Below are 7 crystals that contain nitrogen with their volumes per atom. The values come from B3LYP calculations run in VASP. The mean atomic mass is not a calculated result. It follows from the chemical formula.

| crystal | structure | mean atomic mass (u) | volume per atom (Å³) |
|---|---|---|---|
| HfN | zinc blende | 96 | 14.9 |
| Ta2N | CdI2 type | 125 | 13.6 |
| GaN | zinc blende | 42 | 11.8 |
| TaN | WC type | 97 | 11.0 |
| BN | Fmm2 | 12 | 9.5 |
| AlN | rock salt | 20 | 8.3 |
| BN | zinc blende | 12 | 5.9 |

At one end of the volume per atom column stands HfN with 14.9 Å³. At the other end stands BN (zinc blende) with 5.9 Å³. There is a broad trend in the table. A larger volume per atom tends to go with a higher mean atomic mass, though not in every case. Compare HfN with Ta2N. With 14.9 Å³ against 13.6 Å³, HfN has the larger volume per atom. Its mean atomic mass, however, is lower, at 96 u against 125 u.